# Band gaps of crystals of space group R3c

Below are calculated values of band gaps for 17 crystals of space group R3c. The calculations used HSE06@PBE in GPAW. r2SCAN was used for the preceding structure relaxation. The column of mean atomic mass comes from the formula, not from the calculations.

| crystal | mean atomic mass (u) | band gap (eV) |
|---|---|---|
| AlGaO3 | 28.9 | 5.8 |
| LiNbO3 | 29.6 | 5.5 |
| MgZrO3 | 32.7 | 6.8 |
| NaNbO3 | 32.8 | 4.8 |
| AlInO3 | 38.0 | 4.0 |
| LiNbS3 | 39.2 | 1.8 |
| ZnSnO3 | 46.4 | 3.1 |
| AgNbO3 | 49.8 | 4.1 |
| CsGeF3 | 52.5 | 5.4 |
| HfZnO3 | 58.4 | 5.4 |
| CsSnF3 | 61.7 | 4.7 |
| K3SbSe4 | 69.4 | 2.4 |
| Ag3AsS3 | 70.7 | 1.9 |
| CsPbF3 | 79.4 | 4.6 |
| Ag3BiS3 | 89.8 | 1.6 |
| Au3PS3 | 102.6 | 2.5 |
| Au3AsSe3 | 129.0 | 1.6 |

CsGeF3 5.4 eV, CsSnF3 4.7 eV, CsPbF3 4.6 eV: one element is replaced by the one below it in the same group. The band gap goes down every time. A larger band gap usually goes with a lower mean atomic mass here. This is a tendency, not a strict rule. CsPbF3 has a larger band gap than LiNbS3, at 4.6 eV against 1.8 eV. Yet its mean atomic mass is higher, at 79.4 u against 39.2 u. The mean band gap is 1.9 eV for the 4 crystals that contain sulfur. It is 4.5 eV for the remaining ones.